## Comparing crystals that contain fluorine by density and volume per atom

Below you will find 10 crystals that contain fluorine. Their density and volume per atom were calculated with MACE-MPA-0+D3(BJ), and MACE was the program used. The column with the mean atomic mass is worked out from the formula and is not an output of the calculations.

| crystal | structure | density (g/cm³) | volume per atom (Å³) | mean atomic mass (u) |
|---|---|---|---|---|
| K2Pb3C3O9F2 | P6_3/mmc | 5.210 | 15.4 | 48.31 |
| BaSnF4 | P4/nmm | 5.191 | 17.7 | 55.34 |
| ScAuF4 | Cmmm | 5.074 | 17.3 | 52.99 |
| Cs2MnF6 | Fm-3m | 3.913 | 20.5 | 48.31 |
| Rb2MnF6 | Fm-3m | 3.520 | 17.8 | 37.76 |
| Rb2KCrF6 | Fm-3m | 3.468 | 18.0 | 37.60 |
| LiCrF4 | P2/m | 3.309 | 11.3 | 22.49 |
| Na2MnF4 | I4/mmm | 2.803 | 15.0 | 25.27 |
| NaBF4 | Cmcm | 2.505 | 12.1 | 18.30 |
| BeF2 | P3_121 | 2.215 | 11.7 | 15.67 |

Looking down the column, K2Pb3C3O9F2 has the highest density in the table (5.210 g/cm³), while BeF2 has the lowest (2.215 g/cm³). Next, compare density and mean atomic mass. In this table, a higher density usually goes along with a higher mean atomic mass. Looking closely, K2Pb3C3O9F2 and ScAuF4 do not fit the pattern. The density is 5.210 g/cm³ for K2Pb3C3O9F2 and 5.074 g/cm³ for ScAuF4, while the mean atomic mass is 48.31 u for K2Pb3C3O9F2 and 52.99 u for ScAuF4, so the mean atomic mass of K2Pb3C3O9F2 is lower. To get the density, take the mean atomic mass (in u), divide it by the volume per atom (in Å³), and multiply by 1.6605. The result is in g/cm³.